# Crystals that contain arsenic: elastic constant C44 and elastic constant C13

The elastic constant C44 and elastic constant C13 shown here for 12 crystals that contain arsenic were not measured but calculated, with PET-OMat-S as implemented in UPET.

| crystal | structure | C44 (GPa) | C13 (GPa) |
|---|---|---|---|
| BaCoCuAs2 | I-4m2 | 33.32 | 46.96 |
| BaNi2AsP | I4mm | 33.75 | 56.72 |
| Cs3SbAsCl9 | P3m1 | 5.25 | 6.15 |
| Ag3AsSe4 | I-42m | 17.40 | 39.98 |
| AlInAs2 | R3m | 27.16 | 29.62 |
| AlGa5As6 | R3 | 32.37 | 23.60 |
| BaLa3As3S | P-6m2 | 18.00 | 16.28 |
| Ga2AsP | P3m1 | 34.95 | 26.55 |
| B4SbAs2P | P-42m | 124.42 | 63.39 |
| AlIn2AsP2 | I-4m2 | 42.57 | 47.21 |
| InB2AsP2 | P3m1 | 51.87 | 83.91 |
| AlGa3Sb2As2 | P3m1 | 25.48 | 21.00 |

A tendency was apparent for the elastic constant C44 to be higher in crystals whose elastic constant C13 was higher. An exception to this tendency was Ag3AsSe4: its elastic constant C13 was higher than that of AlGa5As6 (39.98 GPa against 23.60 GPa), yet its elastic constant C44 was lower (17.40 GPa against 32.37 GPa). Averaged over the 5 crystals that contain phosphorus, the elastic constant C44 was 57.51 GPa, compared with 22.71 GPa for the remaining crystals. Whether all of these crystals could be prepared was not shown by the calculations, and several existed only in theory.